Calculated maximum shift of a host atom and density of states near the Fermi level for point defects in crystals that contain hafnium

Let's start with the table. It holds the maximum shift of a host atom and density of states near the Fermi level of 6 point defects in crystals that contain hafnium, all computed with r2SCAN in the unnamed code.

```
crystal    crystal structure                                     defect  max. shift of a host atom (Å)  DOS within 0.4 eV of the Fermi level (states/eV per atom)
Hf3TiN4                 C2/m  N vacancy (site 4 of 5), cell of 47 atoms                           0.06                                                      0.345
ZrHfN2                 P-6m2               Hf vacancy, cell of 47 atoms                           0.10                                                      0.250
HfN                NiAs type               Hf vacancy, cell of 35 atoms                           0.11                                                      0.231
HfMo2            cubic Laves               Mo vacancy, cell of 23 atoms                           0.12                                                      0.746
Hf2Ti2C3N               R-3m               Ti vacancy, cell of 31 atoms                           0.14                                                      0.194
ZrHfV4                 F-43m                V vacancy, cell of 23 atoms                           0.18                                                      1.712
```

If you look for a relation between the density of states near the Fermi level and the maximum shift of a host atom here, you won't find a clear one.